# Crystals of space group P6_222 compared by density, mean nearest-neighbour distance and formation energy

The table lists the density, mean nearest-neighbour distance and formation energy of 18 crystals of space group P6_222. All values were calculated with PBE in Quantum ESPRESSO 7.5.

| crystal | density (g/cm³) | mean nearest-neighbour distance (Å) | formation energy (eV/atom) |
|---|---|---|---|
| SiO2 | 2.381 | 1.621 | -2.79 |
| NbGe2 | 8.017 | 2.689 | -0.35 |
| MoSi2 | 6.229 | 2.568 | -0.47 |
| WSi2 | 9.768 | 2.578 | -0.27 |
| NaAl2P | 2.103 | 2.627 | -0.08 |
| MoPb2 | 12.500 | 2.997 | 0.72 |
| TiO2 | 2.197 | 1.820 | -3.02 |
| SnO2 | 3.591 | 1.950 | -1.24 |
| LaAl2B | 4.502 | 2.434 | -0.17 |
| LaAl2P | 4.208 | 2.659 | -0.44 |
| BeF2 | 2.061 | 1.563 | -3.26 |
| YAl2P | 3.474 | 2.566 | -0.35 |
| NbSi2 | 5.597 | 2.590 | -0.56 |
| WPb2 | 14.580 | 2.992 | 1.09 |
| MoC2 | 7.566 | 2.142 | 1.18 |
| CO2 | 2.969 | 1.395 | -0.56 |
| MoSn2 | 9.288 | 2.915 | 0.20 |
| WSn2 | 11.730 | 2.922 | 0.52 |

The density ranges from 2.061 g/cm³ for BeF2 to 14.580 g/cm³ for WPb2. The mean nearest-neighbour distance and the density tend to rise together. Some crystals do not follow this. Compare NaAl2P with MoC2. The mean nearest-neighbour distance of NaAl2P is larger, at 2.627 Å versus 2.142 Å. Its density, at 2.103 g/cm³ versus 7.566 g/cm³, is lower all the same.